Here are calculated values for 15 crystals of space group P3m1 that contain tin, covering density and volume per atom, obtained with PET-OMAD-S using UPET.

```
crystal      density (g/cm³)  volume per atom (Å³)
SnC                      6.8                 15.94
CuAgAuSn                10.6                 19.06
MgSn2O3                  4.5                 19.10
CaGaSnH                  4.9                 19.47
Ge9Sn4C3                 5.8                 20.81
SrGaSnH                  5.4                 21.15
Ge2SnSe2S                5.6                 22.54
BaGaSnH                  5.9                 23.16
Ge7Sn                    5.4                 24.22
Si3GeSn2                 4.4                 24.60
Si5Sn3                   4.2                 24.79
MgSnPbSe3                6.5                 25.04
In2Au3SnBi3             11.0                 26.17
Ge2Sn                    5.5                 26.64
Ge5Sn3                   5.5                 27.11
```

Of all the entries, In2Au3SnBi3 shows the highest density (11.0 g/cm³) and Si5Sn3 the lowest (4.2 g/cm³). There is no obvious connection between the volume per atom and the density across these crystals. To get the density, take the mean atomic mass in u, divide it by the volume per atom in Å³, and multiply by 1.6605 to convert to g/cm³. Along CaGaSnH 4.9 g/cm³, SrGaSnH 5.4 g/cm³, BaGaSnH 5.9 g/cm³, where a single element is replaced by the next one down its group, the density grows steadily. CuAgAuSn and MgSn2O3 are close in volume per atom (19.06 Å³ compared with 19.10 Å³) while their density values, 10.6 g/cm³ and 4.5 g/cm³, are well apart.